## On the electron affinity, ionisation energy and minimum direct gap of films that contain tin

Calculations with HSE06 in VASP were made for 10 films that contain tin, and the electron affinity, ionisation energy and minimum direct gap obtained from them are listed below. Relaxation of the crystal structures had been carried out earlier, with PBE.

```
crystal	crystal structure	film	electron affinity (eV)	ionisation energy (eV)	minimum direct gap (eV)
SnC(11-20)	wurtzite	3.6 Å, H-capped	1.4	6.0	4.917
SnO2(100)	rutile	4.8 Å	6.0	9.2	3.319
GeSnO4(100)	P-42_1m	9.3 Å	6.2	9.3	3.094
SnS2(110)	Pa-3	4.5 Å	4.1	6.6	2.598
SiGe4Sn(11-20)	P3m1	8.3 Å, H-capped	3.4	4.9	1.810
TiSnS4(110)	Imma	5.1 Å	4.9	6.7	1.794
SnPbTe2(11-20)	R-3m	9.2 Å	3.8	4.9	1.214
SnPb2Te2Se(10-10)	P-3m1	11.8 Å	3.9	4.7	0.879
SnSe(001)	rock salt	9.1 Å	3.7	4.4	0.687
ScAuSn(110)	half-Heusler	9.2 Å	3.9	4.0	0.178
```

As a tendency, the ionisation energy increased along with the minimum direct gap across the table. This did not hold for SnC(11-20) and GeSnO4(100). The minimum direct gap of SnC(11-20) was larger (4.917 eV against 3.094 eV), while its ionisation energy was lower (6.0 eV against 9.3 eV). The ionisation energy ranged from 4.0 eV for ScAuSn(110) to 9.3 eV for GeSnO4(100).